### Crystals of space group Pm-3n: lattice parameter a and density of states near the Fermi level

The numbers below are calculated, not measured: lattice parameter a and density of states near the Fermi level for 13 crystals of space group Pm-3n, obtained with HSE06 in the unnamed plane-wave code.

```json
[
  {"crystal": "Cr3Rh", "a (Å)": 4.5669, "DOS within 0.2 eV of the Fermi level (states/eV per atom)": 0.79},
  {"crystal": "V3Co", "a (Å)": 4.5886, "DOS within 0.2 eV of the Fermi level (states/eV per atom)": 0.34},
  {"crystal": "V3Ge", "a (Å)": 4.7174, "DOS within 0.2 eV of the Fermi level (states/eV per atom)": 1.00},
  {"crystal": "V", "a (Å)": 4.7351, "DOS within 0.2 eV of the Fermi level (states/eV per atom)": 0.49},
  {"crystal": "Re3Si", "a (Å)": 4.8218, "DOS within 0.2 eV of the Fermi level (states/eV per atom)": 0.72},
  {"crystal": "Re3Ge", "a (Å)": 4.8789, "DOS within 0.2 eV of the Fermi level (states/eV per atom)": 0.83},
  {"crystal": "AlMo3", "a (Å)": 4.9188, "DOS within 0.2 eV of the Fermi level (states/eV per atom)": 0.37},
  {"crystal": "PtMo3", "a (Å)": 4.9569, "DOS within 0.2 eV of the Fermi level (states/eV per atom)": 0.67},
  {"crystal": "Ti3Ir", "a (Å)": 4.9829, "DOS within 0.2 eV of the Fermi level (states/eV per atom)": 0.82},
  {"crystal": "Re3Sn", "a (Å)": 5.0248, "DOS within 0.2 eV of the Fermi level (states/eV per atom)": 0.85},
  {"crystal": "Ta3Rh", "a (Å)": 5.1305, "DOS within 0.2 eV of the Fermi level (states/eV per atom)": 0.27},
  {"crystal": "Ta3Pd", "a (Å)": 5.1633, "DOS within 0.2 eV of the Fermi level (states/eV per atom)": 0.72},
  {"crystal": "Ta", "a (Å)": 5.2937, "DOS within 0.2 eV of the Fermi level (states/eV per atom)": 0.42}
]
```

Of all the entries, Ta3Rh has the lowest density of states near the Fermi level (0.27 states/eV per atom), while V3Ge has the highest (1.00 states/eV per atom). There is no clear trend linking density of states near the Fermi level and lattice parameter a among the entries here.